Calculated values only: surface energy and work function of 11 films that contain calcium, obtained with VASP at the r2SCAN level.

| crystal | crystal structure | film | surface energy (J/m²) | work function (eV) |
|---|---|---|---|---|
| Ca4P2O(100) | I4/mmm | 6.8 Å | 1.11 | 3.070 |
| CaRu4Sn6(001) | I-42m | 4.9 Å | 1.42 | 4.533 |
| CaGaPt(010) | Pnma | 6.6 Å | 1.06 | 3.288 |
| CaHg(110) | CsCl type | 13.1 Å | 0.64 | 3.197 |
| CaSi2(11-20) | R-3m | 9.5 Å | 1.18 | 3.735 |
| BaSrCa2Sb2O(100) | I4mm | 7.2 Å | 0.99 | 3.185 |
| CaCdPb(10-10) | P-62m | 20.0 Å | 0.79 | 3.177 |
| CaMg2(10-10) | P6_3/mmc | 5.4 Å | 0.69 | 2.976 |
| CaBi2(001) | Cmcm | 11.3 Å | 0.57 | 3.918 |
| CaCdAu2(110) | Heusler | 9.7 Å | 0.69 | 3.401 |
| Sr2Ca2BiSbO(100) | I4mm | 11.9 Å | 0.98 | 3.111 |

Here the surface energy gives no useful hint about the work function. The work function ranges from 2.976 eV for CaMg2(10-10) to 4.533 eV for CaRu4Sn6(001). Averaged over the 3 crystals that contain oxygen, the work function is 3.122 eV, against 3.528 eV for the rest.